Calculated Young's modulus, density of states near the Fermi level and elastic constant C12 for crystals of three elements

Using the unnamed code at the HSE06 level, we computed the Young's modulus, density of states near the Fermi level and elastic constant C12 of 12 crystals of three elements. The table collects these results.

```
crystal      structure  Young's modulus (GPa)  DOS within 0.2 eV of the Fermi level (states/eV per atom)  C12 (GPa)
La3ScO           Pm-3m                  79.69                                                      0.752      40.88
InCuSn    half-Heusler                  66.10                                                      0.322      46.16
TiAl5Co         P4/mmm                 197.81                                                      0.263      50.97
MgSc3O           Pm-3m                 167.72                                                      0.426      55.05
AlCo2Ge2         P-3m1                 189.66                                                      0.262      73.08
NbAl5Ni4        P4/mmm                 208.56                                                      0.264     126.79
TiAlPt2         P4/mmm                 233.05                                                      0.349     127.59
Ti2VC3           P-3m1                 545.31                                                      0.251     143.79
Al2CuIr        Heusler                 156.08                                                      0.291     169.19
Al4GaIr5        P4/mmm                 322.73                                                      0.170     177.19
TaNbGe          I4/mmm                 168.24                                                      0.424     191.68
V3MoN4           P-6m2                 706.34                                                      0.198     203.96
```

In most cases, the crystal with the higher density of states near the Fermi level has the lower Young's modulus. MgSc3O and InCuSn go against this. The density of states near the Fermi level is higher for MgSc3O (0.426 states/eV per atom) than for InCuSn (0.322 states/eV per atom), whereas the Young's modulus of MgSc3O, 167.72 GPa, is higher than that of InCuSn, 66.10 GPa. The density of states near the Fermi level ranges from 0.170 states/eV per atom for Al4GaIr5 to 0.752 states/eV per atom for La3ScO.